Calculated elastic constant C33 and volume per atom of crystals of space group R3

Using the unnamed code with r2SCAN, the elastic constant C33 and volume per atom were calculated for 10 crystals of space group R3, and the table below gives the values.

| crystal | C33 (GPa) | volume per atom (Å³) |
|---|---|---|
| AlGa3O6 | 402.30 | 9.344 |
| LuAl3O6 | 333.87 | 9.512 |
| Al3BiO6 | 336.44 | 9.984 |
| ScGa2InO6 | 306.73 | 10.884 |
| Co3IrSi4 | 431.79 | 11.302 |
| ScGaIn2O6 | 255.97 | 11.605 |
| Co4SiGe3 | 335.53 | 11.628 |
| LaScFeBiO6 | 145.70 | 12.932 |
| Si11Ge | 223.01 | 20.340 |
| Hg6Se5S | 81.07 | 28.954 |

The volume per atom spans from 9.344 Å³ for AlGa3O6 up to 28.954 Å³ for Hg6Se5S. On the whole, a larger volume per atom goes with a lower elastic constant C33 in this table. Against this trend, Co3IrSi4 has a larger volume per atom than LuAl3O6 (11.302 Å³ and 9.512 Å³), but an elastic constant C33 that is higher, 431.79 GPa as opposed to 333.87 GPa. Taken on their own, the 6 crystals that contain oxygen give a mean volume per atom of 10.710 Å³, against 18.056 Å³ for the rest.